**Band gaps for crystals of two elements: calculated values**

We computed band gaps with r2SCAN+D4 in the unnamed plane-wave code for 7 crystals of two elements, and the table gives the results. The mean atomic mass simply comes from the formula and is not an output of the calculations.

```
crystal    structure  band gap (eV)  mean atomic mass (u)
BPt2        P6_3/mmc           0.00                133.66
RbBr     zinc blende           4.66                 82.69
SnO2        P4_2/mnm           1.84                 50.24
SrO2          I4/mmm           3.48                 39.87
CaCl2       P4_2/mnm           5.92                 36.99
AlCl3           C2/m           5.86                 33.33
Al2O3           C2/m           5.62                 20.39
```

The band gap runs from 0.00 eV for BPt2 up to 5.92 eV for CaCl2. If you compare crystals two at a time, the one with the higher mean atomic mass mostly has the smaller band gap. Look at CaCl2 and Al2O3 to see that the rule is not strict: CaCl2 has a higher mean atomic mass (36.99 u against 20.39 u), but a larger band gap (5.92 eV against 5.62 eV).